Calculations with LDA, performed in FLEUR MaX-R8.1, provide the Fermi velocities of the 9 crystals that contain platinum gathered in the following table. All calculations start from crystal structures that were first relaxed with PBE. The column for mean atomic mass is derived from the chemical formula rather than from the calculations.

| crystal | mean Fermi velocity (×10⁵ m/s) | mean atomic mass (u) |
|---|---|---|
| FeNi2Pt (P-6m2) | 2.95 | 92 |
| CuPt (P4/mmm) | 4.02 | 129 |
| Fe2CoPt (R3m) | 2.59 | 91 |
| PtGe2 (P6/mmm) | 5.63 | 113 |
| PtBi (NiAs type) | 8.66 | 202 |
| Pt2Si (I4/mmm) | 10.47 | 139 |
| PtSi (rock salt) | 9.21 | 112 |
| Pt2Ir (Immm) | 3.59 | 194 |
| LiSc2Pt (Heusler) | 2.37 | 73 |

In most cases, a crystal with a higher mean atomic mass than another also has a higher Fermi velocity. An example of an exception is provided by Pt2Ir and PtSi. The mean atomic mass is higher for Pt2Ir (194 u) than for PtSi (112 u), but the Fermi velocity is lower for Pt2Ir, at 3.59 ×10⁵ m/s against 9.21 ×10⁵ m/s. A second exception concerns PtBi and Pt2Si. Although PtBi has the higher mean atomic mass (202 u against 139 u), its Fermi velocity is lower than that of Pt2Si (8.66 ×10⁵ m/s against 10.47 ×10⁵ m/s).